A table of degree of spin polarisation near the Fermi level, net spin moment per atom and density of states near the Fermi level for crystals that contain iron

We calculated the degree of spin polarisation near the Fermi level, net spin moment per atom and density of states near the Fermi level for 9 crystals that contain iron, using PW91 in VASP 6.6.1, and collected the results in the table that follows. The crystal structures were relaxed beforehand with PBE, and these calculations start from those structures.

| crystal | structure | degree of spin polarisation (%) | net moment per atom (μB) | DOS within 0.2 eV of the Fermi level (states/eV per atom) |
|---|---|---|---|---|
| Fe2CoNiB4 | Pm | 57.0 | 0.160 | 0.53 |
| V3Ga2Fe3N2 | P-4m2 | 26.6 | 0.327 | 0.80 |
| ZrFeP | P-62m | 29.8 | 0.360 | 0.57 |
| LaFeSO2 | P4/mmm | 62.1 | 0.574 | 0.63 |
| ZnCdFeNi | Pmm2 | 49.4 | 0.723 | 0.66 |
| MnFePd6 | Fm-3m | 25.4 | 1.121 | 0.87 |
| MnFeNi6 | P4/mmm | 35.0 | 1.234 | 0.79 |
| Fe2Ni | I4/mmm | 33.6 | 1.851 | 0.82 |
| Fe2CoNi | P2/m | 66.6 | 1.882 | 1.01 |

Looking across the table, a larger net spin moment per atom tends to come with a higher density of states near the Fermi level. Compare LaFeSO2 with V3Ga2Fe3N2. The net spin moment per atom is larger for LaFeSO2 (0.574 μB against 0.327 μB), but the density of states near the Fermi level of LaFeSO2 is lower (0.63 states/eV per atom against 0.80 states/eV per atom). Averaged over the 5 crystals that contain nickel, the net spin moment per atom is 1.170 μB. For the remaining ones it is 0.596 μB.